# Exercise: Debye temperature, Young's modulus and density of crystals that contain sulfur

Below are 15 crystals that contain sulfur. Their Debye temperature, Young's modulus and density were computed at the PBEsol level with the unnamed plane-wave code.

```
crystal     structure  elastic Debye temperature (K)  Young's modulus (GPa)  density (g/cm³)
Ta2SeSN2         P4mm                         346.15                    171            10.57
SnPb5Se2S4       Cmmm                         224.27                     78             7.60
Zn4Te2SeS        P2/m                         274.14                     86             6.59
Zn2Hg2TeS3       P3m1                         189.40                     47             6.49
LaNdS2         P4/mmm                         312.89                    114             6.08
Ag5S4NCl2        Amm2                         201.37                     39             5.48
Ag2SnSeS2      Cmc2_1                         183.77                     38             5.36
Cd2SeS             Cm                         196.67                     44             5.29
GaInS2         Pmn2_1                         269.80                     61             4.83
BeCdSeS          Pmm2                         303.16                     77             4.74
MgZn4S2O3          Cm                         382.85                     96             4.57
Na3Y3Se5S          Cm                         285.26                     67             4.32
FeCu3S4         P-43m                         289.52                     58             4.29
Mg2Cd3S5        I-4m2                         251.31                     48             3.81
MgZnSeS          P3m1                         281.15                     56             3.70
```

Look at the column for the Debye temperature. Its largest entry, 382.85 K, is that of MgZn4S2O3. Its smallest entry, 183.77 K, is that of Ag2SnSeS2. A tendency appears when we sort by the Debye temperature. As the Debye temperature becomes higher, the Young's modulus mostly becomes higher. An exception to the trend: FeCu3S4 has a higher Debye temperature than SnPb5Se2S4 (289.52 K against 224.27 K), but a lower Young's modulus (58 GPa against 78 GPa).